The values in the table were obtained from PBE calculations in VASP and cover the formation energy, volume per atom and maximum atomic spin moment of 10 crystals that contain cobalt.

```
crystal	structure	formation energy (eV/atom)	volume per atom (Å³)	max. spin moment of an atom (μB)
Ti3CoGe2C	Fd-3m	-0.730	13.1	0.00
Al3Co2Sn	Fd-3m	-0.220	15.0	0.00
MnCoNi5Pt	Pmmm	-0.062	11.8	3.33
Ta11V2Co13	R-3m	-0.236	13.7	1.19
K2CoP2	Cmcm	-0.382	24.9	0.82
TaCoB	Pmmn	-0.621	10.9	0.00
ZrNb2Co9	I4/mmm	-0.088	12.6	1.07
MnFeCoNi2	Pm	0.044	11.6	3.13
CoRu	P2/m	0.167	12.3	1.13
Lu4Ga12Co	Im-3m	-0.502	18.0	0.00
```

On the whole, the maximum atomic spin moment was larger where the formation energy was higher, although the tendency was not strict. The tendency did not hold for Al3Co2Sn and K2CoP2. Although the formation energy of Al3Co2Sn was higher (-0.220 eV/atom, compared with -0.382 eV/atom), its maximum atomic spin moment came out smaller (0.00 μB, compared with 0.82 μB). ZrNb2Co9 and Ta11V2Co13 were a further exception: ZrNb2Co9 had the higher formation energy of the two (-0.088 eV/atom against -0.236 eV/atom), yet its maximum atomic spin moment was smaller than that of Ta11V2Co13 (1.07 μB against 1.19 μB).